# Table of formation energy and maximum atomic spin moment for crystals of space group Cmmm

Here you find 18 crystals of space group Cmmm with their formation energy and maximum atomic spin moment, each calculated with WC in SIESTA 5.4.2.

```
crystal     formation energy (eV/atom)  max. spin moment of an atom (μB)
Mn3Zn4Ag                        0.0483                              3.16
FeCo3                           0.0261                              2.51
Mn3Zn4Cu                        0.0116                              2.95
Mn3Zn4Au                       -0.0271                              3.16
Mn3Zn4Pt                       -0.1297                              3.27
CoMoSi4                        -0.2537                              0.61
NbRuO4                         -1.9584                              0.14
VW3O8                          -2.1935                              1.20
NbVO4                          -2.6432                              1.48
Ti2VWO8                        -2.8353                              1.77
Zr2VWO8                        -2.9172                              2.12
TiVO4                          -2.9514                              0.91
Hf2VWO8                        -2.9730                              2.12
Ti3VO8                         -3.0342                              0.84
TiTaO4                         -3.1291                              0.46
Hf3VO8                         -3.3158                              0.99
La3TiAl2O9                     -3.4152                              0.59
La3Sc2TiO9                     -3.4817                              0.26
```

The maximum atomic spin moment is largest for Mn3Zn4Pt, at 3.27 μB, and smallest for NbRuO4, at 0.14 μB. In general, a larger maximum atomic spin moment goes with a higher formation energy in this table. The tendency breaks for Hf2VWO8 and CoMoSi4. With 2.12 μB against 0.61 μB, the maximum atomic spin moment of Hf2VWO8 is larger, yet its formation energy (-2.9730 eV/atom) is lower than that of CoMoSi4 (-0.2537 eV/atom). The 4 crystals that contain zinc have a mean maximum atomic spin moment of 3.14 μB. The others average 1.14 μB. Whether all of these crystals can be made is a question these calculations do not answer. Some exist only on paper.